### Maximum shift of a host atom and outward shift of the neighbours of silicon vacancies

The table below lists the maximum shift of a host atom and outward shift of the neighbours of 11 silicon vacancies, and every value in it was calculated with SevenNet-0 in SevenNet 0.13.0.

```
crystal   crystal structure                                                                                defect  max. shift of a host atom (Å)  mean outward shift of neighbours (Å)
ZrTiSi4                F222                            Si vacancy (next to 9 Si, 3 Ti and 2 Zr), cell of 35 atoms                            1.2                                 -0.09
Si11C                    Cm                                           Si vacancy (site 2 of 11), cell of 35 atoms                            0.3                                 -0.13
Si9Sn                   R3m                                            Si vacancy (site 5 of 9), cell of 29 atoms                            0.3                                 -0.16
Nb3WSi8                Immm                                            Si vacancy (site 1 of 3), cell of 35 atoms                            0.3                                 -0.05
Si7Ge                 P-43m                                  Si vacancy (next to 1 Ge and 3 Si), cell of 31 atoms                            0.3                                 -0.18
MgSiN2               Pna2_1                                                          Si vacancy, cell of 31 atoms                            0.3                                  0.18
Si11Ge                   Cm                                           Si vacancy (site 9 of 11), cell of 35 atoms                            0.3                                 -0.21
SiGe                   P3m1  Si vacancy (site 1 of 3), +1.5% biaxial strain in the (0001) plane, cell of 23 atoms                            0.2                                 -0.21
NiSi                  P2_13                                                          Si vacancy, cell of 31 atoms                            0.2                                  0.10
CoPt3Si4                 Pm                                  Si vacancy (next to 1 Co and 5 Pt), cell of 31 atoms                            0.2                                  0.06
Si                    I-43m                                            Si vacancy (site 4 of 4), cell of 45 atoms                            0.2                                 -0.14
```

Sorting the table by maximum shift of a host atom leaves the values of outward shift of the neighbours in no recognisable order, so the two appear unrelated in this set. If we separate the crystals that contain germanium from the others, we find a mean outward shift of the neighbours of -0.20 Å for these 3 and -0.03 Å for the remaining ones.